For 10 crystals of the WC type, Fermi velocity, lattice parameter c, density of states near the Fermi level and mean nearest-neighbour distance were calculated with SCAN using VASP 6.6.1. The results are listed below.

```
crystal,mean Fermi velocity (×10⁵ m/s),c (Å),DOS within 0.2 eV of the Fermi level (states/eV per atom),mean nearest-neighbour distance (Å)
MoC,5.818,2.8178,0.2,2.19
RhW,5.273,4.3977,0.8,2.71
NbCu,5.251,4.6324,0.8,2.74
TaCu,5.239,4.5685,0.6,2.74
GaN,5.182,2.6470,0.2,2.15
LuTe,3.926,3.9381,1.0,3.03
TiAl,3.887,4.5793,0.8,2.83
NbC,3.726,2.8800,0.8,2.28
AgIr,3.395,4.8321,1.0,2.69
TiCu,2.883,4.4901,1.1,2.68
```

Of all entries, MoC shows the highest Fermi velocity and TiCu the lowest: 5.818 ×10⁵ m/s against 2.883 ×10⁵ m/s. In most pairs of crystals, the one with the higher density of states near the Fermi level has the lower Fermi velocity.

An exception: RhW has a density of states near the Fermi level of 0.8 states/eV per atom against 0.2 states/eV per atom for GaN, so the higher value, but a Fermi velocity of 5.273 ×10⁵ m/s against 5.182 ×10⁵ m/s, which is higher. LuTe and NbC also break the tendency. LuTe has the higher density of states near the Fermi level of the two, 1.0 states/eV per atom against 0.8 states/eV per atom, but its Fermi velocity of 3.926 ×10⁵ m/s is higher than the 3.726 ×10⁵ m/s of NbC.